# Comparing net spin moment per atom and band gap in crystals that contain lithium

The table below collects the net spin moment per atom and band gap for 6 crystals that contain lithium, computed with LDA+U in GPAW. One thing to keep in mind is that the structures were relaxed beforehand with a different method, PBE. Mean atomic mass is different: there is no calculation behind it, just the chemical formula.

| crystal | structure | net moment per atom (μB) | band gap (eV) | mean atomic mass (u) |
|---|---|---|---|---|
| Li6CoO4 | P4_2/nmc | 0.273 | 2.13 | 14.96 |
| Li3CuF6 | P2_1/c | 0.200 | 1.71 | 19.84 |
| Li3CuF6 | R-3 | 0.200 | 1.62 | 19.84 |
| Li3CuF6 | Pna2_1 | 0.200 | 1.71 | 19.84 |
| Li4MnCuO4 | P2/m | 0.507 | 0.00 | 21.02 |
| Li4FeCuO4 | P2/m | 0.475 | 0.00 | 21.11 |

On average, the 3 crystals that contain oxygen come to a band gap of 0.71 eV, while the remaining crystals average 1.68 eV. There's a trend here: go to a higher mean atomic mass and the band gap tends to be smaller.